Below you will find band gap, density and mean nearest-neighbour distance of 17 crystals that contain selenium. The numbers come from r2SCAN+D3(BJ) calculations run in the unnamed plane-wave code.

```
crystal,structure,band gap (eV),density (g/cm³),mean nearest-neighbour distance (Å)
H4SeCN2,P2_12_12,3.07,2.19,1.160
H2Se6C7,P-1,0.96,3.60,1.494
AlGa2Au3Se3S3,Cm,0.00,6.78,2.377
NiSe2,CdI2 type,0.00,6.71,2.381
BaSnSeO2,P4/mmm,0.00,6.41,2.409
Ag2HgGeSe4,I-42m,0.00,6.40,2.477
WMo3Se8,Imm2,1.00,7.45,2.525
TeSe,P2,0.33,5.53,2.542
Al2Tl2Se3S,P3m1,0.93,5.66,2.544
TaWSe4,P-6m2,0.00,8.86,2.559
Hf3Se2S4,C2/m,1.07,6.49,2.560
Mo2TeSe3,P3m1,0.75,7.12,2.561
InAgSe2,I-42d,0.41,5.72,2.608
ZrSnSe2S2,P3m1,0.87,4.91,2.615
BeHg4Te4Se,R3m,0.00,7.48,2.656
GaInTeSe2,R3m,0.00,6.17,2.714
KNaSe,half-Heusler,2.62,2.48,3.131
```

KNaSe comes out on top for mean nearest-neighbour distance with 3.131 Å, while H4SeCN2 sits at the bottom with 1.160 Å. There is no obvious pattern connecting mean nearest-neighbour distance with density in the table. Al2Tl2Se3S and TaWSe4 have nearly the same mean nearest-neighbour distance (2.544 Å and 2.559 Å), but their values for density differ clearly: 5.66 g/cm³ against 8.86 g/cm³.

Calculations like these do not tell us whether every one of these crystals can actually be made, and some exist only on paper.